Computed mean nearest-neighbour distance, density of states near the Fermi level and layer spacing across sheets that contain copper

We report here the mean nearest-neighbour distance, density of states near the Fermi level and layer spacing of 6 sheets that contain copper. Each value comes from a PBE+D3(BJ) calculation run in the unnamed plane-wave code.

\begin{tabular}{lrrrr}
\hline
crystal & form & mean nearest-neighbour distance (Å) & DOS within 0.2 eV of the Fermi level (states/eV per atom) & layer spacing (Å) \\
\hline
Cu2TeSe & 2 layers & 2.4823 & 0.407 & 6.491 \\
Cu2TeS & 3 layers & 2.3733 & 0.643 & 5.467 \\
CuSn3O4 & 2 layers & 2.0735 & 0.217 & 4.731 \\
ZnCuAsBr & 4 layers & 2.4196 & 0.250 & 7.001 \\
CuSnO2 & 4 layers & 2.0215 & 0.329 & 4.334 \\
CuBr2 & 4 layers & 2.4154 & 0.688 & 5.902 \\
\hline
\end{tabular}

Of all entries, CuSnO2 shows the smallest layer spacing, 4.334 Å, and ZnCuAsBr the largest, 7.001 Å. When the crystals are compared pairwise, the one with the larger layer spacing mostly has the larger mean nearest-neighbour distance too. Against this trend, ZnCuAsBr has a larger layer spacing than Cu2TeSe (7.001 Å versus 6.491 Å), and still the mean nearest-neighbour distance of ZnCuAsBr is smaller: 2.4196 Å against 2.4823 Å.